## Band gap and ionisation energy of films that contain oxygen

This report covers 13 films that contain oxygen. Their band gap and ionisation energy were obtained from r2SCAN+rVV10 calculations carried out with VASP 6.6.1. Before these calculations, the structures had already been relaxed with PBE.

| crystal | crystal structure | film | band gap (eV) | ionisation energy (eV) |
|---|---|---|---|---|
| In2O3(0001) | R-3c | 4.9 Å | 1.6 | 5.82 |
| SnSiO4(010) | Cmmm | 13.0 Å | 1.8 | 7.63 |
| TiO2(100) | P4_2/mnm | 11.6 Å | 2.4 | 8.03 |
| MgTi2O5(001) | Cmcm | 10.1 Å | 2.6 | 6.44 |
| AlNO4(100) | I-4 | 6.9 Å | 2.7 | 7.27 |
| LiPbIO(010) | C2/m | 10.1 Å | 3.0 | 5.96 |
| ZrTiO4(001) | P2_1 | 10.3 Å | 3.0 | 4.47 |
| GeO2(0001) | P3_121 | 7.7 Å | 3.0 | 8.66 |
| Sr2MgB2O6(100) | C2/m | 4.0 Å | 3.1 | 4.29 |
| ZrO2(100) | P4_2/nmc | 5.4 Å | 3.1 | 5.20 |
| HfO2(110) | I4_1/amd | 7.1 Å | 3.8 | 6.24 |
| SiO2(0001) | P3_221 | 9.2 Å | 4.0 | 8.76 |
| BaCO3(11-20) | R3m | 10.8 Å | 4.5 | 5.42 |

SiO2(0001) has the highest ionisation energy in the table, at 8.76 eV, and Sr2MgB2O6(100) has the lowest ionisation energy, at 4.29 eV. In this table the ionisation energy and the band gap show no clear relation to each other.